Crystals that contain copper: calculated formation energy, mean nearest-neighbour distance and density

For 18 crystals that contain copper, the formation energy, mean nearest-neighbour distance and density were calculated with PET-MAD-S 1.6 using UPET 0.3.1, and the values are given below. Unlike the other columns, the mean atomic mass follows directly from the formula.

```
crystal,structure,formation energy (eV/atom),mean atomic mass (u),mean nearest-neighbour distance (Å),density (g/cm³)
CuAu2Sn,Heusler,0.095,144.05,2.84,13.6
Cu5W,P6_322,0.353,83.60,2.55,11.2
InCuAg5Sn,Pmm2,0.026,104.55,2.88,9.7
CuPd2Sn,P-6m2,-0.127,98.77,2.61,9.1
In3Cu,P3m1,0.089,102.00,2.89,7.7
CuBiH4,R-3m,0.603,46.09,1.85,7.5
Y4Zn2CuIr,R-3m,-0.523,92.77,2.99,7.2
ScCu2IN2,P-6m2,-0.259,54.49,2.17,6.3
CdCu2SnSe4,I-42m,-0.455,84.26,2.47,5.7
Cu4IBr3,P-43m,-0.391,77.60,2.48,5.4
LiYCu2P2,P-3m1,-0.914,47.48,2.46,5.3
RbCu3S2,C2/m,-0.598,56.70,2.45,5.1
Ga2Cu2TeS3,C2,-0.606,61.29,2.34,4.9
CuBiCl4,R-3m,-0.737,69.05,2.43,4.8
Ga2CuAsS2,I-4m2,-0.602,57.01,2.34,4.7
CsRbInCuCl6,F-43m,-1.626,60.94,2.75,3.9
ScZn2CuS4,I-42m,-1.179,45.94,2.34,3.8
Rb5CuSe3,P-62m,-1.010,80.87,2.98,3.4
```

The formation energy ranges from -1.626 eV/atom for CsRbInCuCl6 to 0.603 eV/atom for CuBiH4. Crystals with a higher density tend to have a higher formation energy as well. This tendency is not followed by InCuAg5Sn and CuBiH4. Although InCuAg5Sn has the higher density (9.7 g/cm³, compared with 7.5 g/cm³ for CuBiH4), its formation energy of 0.026 eV/atom is lower than the 0.603 eV/atom of CuBiH4. Among the crystals, 3 contain rubidium. Their mean formation energy is -1.078 eV/atom, against -0.308 eV/atom for the remainder.